Table 1 gives calculated values of density, formation energy and volume per atom for 17 crystals that contain oxygen. The calculations used MACE-MPA-0 and were run in MACE. The mean atomic mass is included for reference. It is obtained from the formula rather than computed.

| crystal | structure | density (g/cm³) | formation energy (eV/atom) | volume per atom (Å³) | mean atomic mass (u) |
|---|---|---|---|---|---|
| GeSnO4 | Pmn2_1 | 6.3 | −1.761 | 11.13 | 42.6 |
| Mg5Zn3O8 | R3m | 4.7 | −2.260 | 9.91 | 27.9 |
| LaScAlGaO6 | R3 | 5.6 | −3.076 | 11.15 | 37.7 |
| LuNbSiGeO8 | I-4m2 | 5.9 | −2.767 | 11.60 | 41.4 |
| La5Y3H8O8 | P-4m2 | 5.3 | −2.353 | 14.40 | 45.7 |
| ZrHf2GeO8 | P2 | 6.6 | −3.134 | 13.53 | 54.1 |
| LiZr2SbO6 | P4/mmm | 4.7 | −2.422 | 14.32 | 40.7 |
| CdCu2SnO4 | P-3m1 | 5.9 | −0.964 | 14.98 | 52.8 |
| SrGeO3 | R32 | 5.2 | −2.104 | 13.27 | 41.6 |
| Zr4Hf2TiNbO16 | Imm2 | 6.1 | −3.394 | 12.73 | 46.6 |
| ZrO2 | Pca2_1 | 5.8 | −3.506 | 11.82 | 41.1 |
| KLa2TaO6 | P4mm | 6.3 | −3.115 | 15.66 | 59.4 |
| Ca2ScBiO6 | P4/mmm | 5.0 | −2.376 | 14.32 | 43.0 |
| Mg2ZrTiO6 | R3 | 4.2 | −3.159 | 11.32 | 28.4 |
| Al3Ga5O12 | P1 | 5.6 | −2.365 | 9.25 | 31.1 |
| Ba3ZrSn2O9 | P-3m1 | 6.6 | −2.694 | 14.90 | 59.0 |
| HfGe3O8 | Immm | 6.9 | −2.200 | 10.47 | 43.7 |

The data show a tendency for the density and the mean atomic mass to move together. A crystal with a higher density mostly has a higher mean atomic mass. LuNbSiGeO8 runs against this tendency when compared with La5Y3H8O8. Its density is higher, with 5.9 g/cm³ as opposed to 5.3 g/cm³. Its mean atomic mass, however, is lower, with 41.4 u as opposed to 45.7 u. The lower density of La5Y3H8O8 follows from the room its atoms occupy. Its volume per atom is 14.40 Å³, against 11.60 Å³ for LuNbSiGeO8. The heavier atoms of La5Y3H8O8 do not offset this. Across the table, the density is highest for HfGe3O8 and lowest for Mg2ZrTiO6. The two values are 6.9 g/cm³ and 4.2 g/cm³. Crystals that contain hafnium number 3 in this table. Their mean density is 6.5 g/cm³, compared with 5.5 g/cm³ for the others.